The following table summarizes the minimum direct gaps of 13 crystals that contain antimony, as calculated with PySCF at the PBE0 level. The crystal structures had been relaxed beforehand with PBE. The values of the mean atomic mass follow from the formula of each crystal and are not computed quantities.

```
crystal,structure,mean atomic mass (u),minimum direct gap (eV)
InSb,wurtzite,118,0.6
GaSb,wurtzite,96,1.0
AlIn2SbAs2,I-4m2,88,1.0
AlInSbAs,R3m,85,1.0
AlInSbP,R3m,74,1.2
Ga2SbP,P-4m2,73,1.3
AlBSb2,P-4m2,70,1.3
YGaSb2,P3m1,101,1.3
AlInSbP,Pmm2,74,1.4
Al2In2Sb2AsP,Pmm2,79,1.4
LiSbTeSe,P3m1,84,2.0
Al3GaSb2P2,P-4m2,57,2.2
Al2SbAs,P-4m2,63,2.6
```

- Of all entries, Al2SbAs shows the largest minimum direct gap (2.6 eV) and InSb the smallest (0.6 eV).
- On the whole, crystals with a higher mean atomic mass are found to have a smaller minimum direct gap.
- This tendency does not hold for LiSbTeSe and Ga2SbP. Although LiSbTeSe has the higher mean atomic mass of the two (84 u against 73 u), its minimum direct gap, 2.0 eV, is larger than that of Ga2SbP, 1.3 eV.